For 8 crystals that contain molybdenum the table gives minimum direct gaps. The numbers were calculated with PBE, run in CP2K. Before these calculations, the structures had been relaxed with PBE+D3(BJ). No calculation is needed for the mean atomic mass, since the formula fixes it.

```
crystal	mean atomic mass (u)	minimum direct gap (eV)
Ta2Mo2O11 (R-3m)	49	2.60
CrMoO6 (Pm)	30	2.29
MoS2 (P6_3/mmc)	53	1.74
MoSeS (R3m)	69	1.66
MoSeS (P-3m1)	69	1.61
WMoS4 (Pm)	68	1.60
MoSeS (Imm2)	69	1.33
WMoTeS3 (P3m1)	84	0.72
```

On the whole, the crystals with a higher mean atomic mass are the ones with a smaller minimum direct gap. Compare MoSeS (R3m) and WMoS4. The mean atomic mass of MoSeS (R3m) is higher (69 u against 68 u), but its minimum direct gap is larger (1.66 eV against 1.60 eV). Ta2Mo2O11 has the largest minimum direct gap in the table, 2.60 eV, while WMoTeS3 has the smallest, 0.72 eV.